Using GPAW with r2SCAN, the volume per atom and density were calculated for 18 crystals of space group R3m, and the table below gives the values. As for the mean atomic mass, it follows from the formula rather than from the calculations.

<table>
<tr><th>crystal</th><th>volume per atom (Å³)</th><th>mean atomic mass (u)</th><th>density (g/cm³)</th></tr>
<tr><td>KIO3</td><td>17.883</td><td>42.8</td><td>3.97</td></tr>
<tr><td>ZnCd3Te3S</td><td>30.624</td><td>102.2</td><td>5.54</td></tr>
<tr><td>TaVSiC</td><td>12.847</td><td>68.0</td><td>8.79</td></tr>
<tr><td>GaCuS2</td><td>17.378</td><td>49.3</td><td>4.72</td></tr>
<tr><td>TiTaW5Mo</td><td>16.112</td><td>155.5</td><td>16.03</td></tr>
<tr><td>InAuSe2</td><td>22.826</td><td>117.4</td><td>8.54</td></tr>
<tr><td>Ba2AuN</td><td>28.549</td><td>121.4</td><td>7.06</td></tr>
<tr><td>HfSiC2</td><td>13.183</td><td>57.6</td><td>7.26</td></tr>
<tr><td>RbIO3</td><td>18.768</td><td>52.1</td><td>4.61</td></tr>
<tr><td>Cu3TeS3Cl</td><td>20.093</td><td>56.2</td><td>4.65</td></tr>
<tr><td>SiGe2Sn</td><td>24.907</td><td>73.0</td><td>4.87</td></tr>
<tr><td>TiMoCN</td><td>10.017</td><td>42.5</td><td>7.04</td></tr>
<tr><td>GaAlP2</td><td>20.581</td><td>39.7</td><td>3.20</td></tr>
<tr><td>AlGa3SbP3</td><td>22.473</td><td>56.4</td><td>4.16</td></tr>
<tr><td>AlBiO3</td><td>11.320</td><td>56.8</td><td>8.33</td></tr>
<tr><td>Zr3TiZn8</td><td>16.070</td><td>70.4</td><td>7.27</td></tr>
<tr><td>CdPbTeSe</td><td>28.512</td><td>131.5</td><td>7.66</td></tr>
<tr><td>CsIO3</td><td>20.652</td><td>61.6</td><td>4.95</td></tr>
</table>

- In most cases, a crystal with a higher density also has a higher mean atomic mass.
- AlBiO3 and ZnCd3Te3S run against this tendency: the density of AlBiO3 is higher (8.33 g/cm³ against 5.54 g/cm³), yet its mean atomic mass is lower (56.8 u against 102.2 u).
- Since density is mean atomic mass divided by volume per atom, heavier atoms can be offset by a larger volume. This is what happens for ZnCd3Te3S, whose volume per atom is 30.624 Å³ against 11.320 Å³ for AlBiO3, which makes ZnCd3Te3S the less dense crystal.
- In the comparison of TaVSiC with Ba2AuN, the tendency is broken once more. Here TaVSiC has the higher density of the two, at 8.79 g/cm³ against 7.06 g/cm³, whereas its mean atomic mass of 68.0 u is lower than the 121.4 u of Ba2AuN.
- The lower density of Ba2AuN compared with TaVSiC, in spite of its heavier atoms, comes from the larger space each atom takes up. With a volume per atom of 28.549 Å³ against 12.847 Å³, the volume term outweighs the mass term.
- A mean density of 10.11 g/cm³ is found for the 3 crystals that contain titanium, compared with 5.89 g/cm³ for the others.
- Of all the entries, TiTaW5Mo reaches the highest density and GaAlP2 the lowest density, at 16.03 g/cm³ and 3.20 g/cm³ respectively.
- Replacing one element by the next one down its group, as in KIO3 3.97 g/cm³, RbIO3 4.61 g/cm³, CsIO3 4.95 g/cm³, raises the density at each step.

Some of these crystals exist only on paper, and calculations like these do not show which of them can be made.